**Calculated lattice parameter c and mean nearest-neighbour distance in crystals of space group P-1 that contain chlorine**

Calculated lattice parameter c and mean nearest-neighbour distance are given here for 11 crystals of space group P-1 that contain chlorine. The method is HSE06+D3, and the program is VASP.

| crystal | c (Å) | mean nearest-neighbour distance (Å) |
|---|---|---|
| PdH12C12N2Cl4 | 8.25 | 1.2935 |
| C4S3Cl4 | 8.76 | 1.6448 |
| GaHgCl4 | 9.43 | 2.2375 |
| P2H2C9S2Cl2 | 9.70 | 1.4364 |
| As2H2C9S2Cl2 | 9.88 | 1.4513 |
| HgH4C3NCl2 | 10.10 | 1.4751 |
| H2C9S2N2Cl2 | 10.33 | 1.3650 |
| CdH14C14N2Cl2O | 10.54 | 1.2509 |
| H5C9SClO | 11.28 | 1.2637 |
| H5SeC9ClO | 11.38 | 1.2723 |
| TeH5C9ClO | 11.44 | 1.2845 |

A larger mean nearest-neighbour distance mostly goes with a smaller lattice parameter c. This is a tendency, not a strict rule. The tendency fails for HgH4C3NCl2 and PdH12C12N2Cl4. The mean nearest-neighbour distance is 1.4751 Å for HgH4C3NCl2 and 1.2935 Å for PdH12C12N2Cl4. The lattice parameter c is 10.10 Å for HgH4C3NCl2 and 8.25 Å for PdH12C12N2Cl4, so that of HgH4C3NCl2 is larger.

Whether these crystals can all be made is not shown by such calculations. Some are purely hypothetical.